### Volume per atom, Young's modulus and density of crystals of four elements, as calculated

For 9 crystals of four elements we calculated the volume per atom, Young's modulus and density with PBE in GPAW, and the table collects the results. Unlike the other columns, the mean atomic mass is fixed by the formula alone.

```
crystal      structure  volume per atom (Å³)  Young's modulus (GPa)  mean atomic mass (u)  density (g/cm³)
Y2ScAlN4        I4/mmm                  12.7                 310.96                    38              5.0
MgZnGeO4          Imma                  10.6                 205.54                    32              5.1
Sr2MgWO6         Fm-3m                  12.8                 203.29                    48              6.2
TiNiWMo          F-43m                  14.7                 192.86                    97             10.9
ZrTi3Ni4Sn4      P-43m                  18.0                 176.12                    79              7.3
Al4SbAsP2         Pmm2                  23.6                  99.65                    46              3.2
SrTi2PbO6         Pmm2                  13.9                  94.54                    49              5.8
AlGaIn2S6           R3                  20.4                  78.79                    52              4.2
GaInTeS             Pm                  31.1                  27.69                    86              4.6
```

As a rough pattern, crystals with a higher Young's modulus tend to have a smaller volume per atom, though not every pair follows it. Not every pair fits. For ZrTi3Ni4Sn4 the Young's modulus is 176.12 GPa and for SrTi2PbO6 it is 94.54 GPa, so ZrTi3Ni4Sn4 is ahead there. Its volume per atom, however, is larger: 18.0 Å³ for ZrTi3Ni4Sn4, 13.9 Å³ for SrTi2PbO6. The Young's modulus spans from 27.69 GPa for GaInTeS up to 310.96 GPa for Y2ScAlN4.

With PBE, volumes usually come out slightly too large, so the densities come out slightly too low.